Here you find 11 films that contain cobalt with their maximum atomic spin moment and work function, each calculated with PBE in Quantum ESPRESSO. A separate PBEsol relaxation fixed the crystal structures before this step.

```
crystal         crystal structure                     film  max. spin moment of an atom (μB)  work function (eV)
FeCoNi(11-20)                P3m1                    6.1 Å                             2.905                4.35
CoAg(001)                       –   8 Å, Co at the surface                             2.014                4.43
CoCu(11-20)               WC type                    7.4 Å                             1.847                4.44
Co5Pd2(110)                     –   9 Å, Pd at the surface                             1.815                4.67
Co3Cu(100)                 I4/mmm                    7.0 Å                             1.869                4.70
CoRh(010)                    Amm2                    7.4 Å                             1.982                4.84
Co3Au(111)             Cu3Au type                    8.4 Å                             1.880                5.07
CoPt(110)                       –   8 Å, Co at the surface                             2.083                5.09
CoNiRu2(110)                 Pmmm                    4.2 Å                             1.248                5.10
Co4Pt2Rh3(001)                  –  12 Å, Pt at the surface                             1.825                5.25
Fe3Co5Pt2(110)                  –  10 Å, Pt at the surface                             2.783                5.34
```

The work function and the maximum atomic spin moment show no clear relation in this table.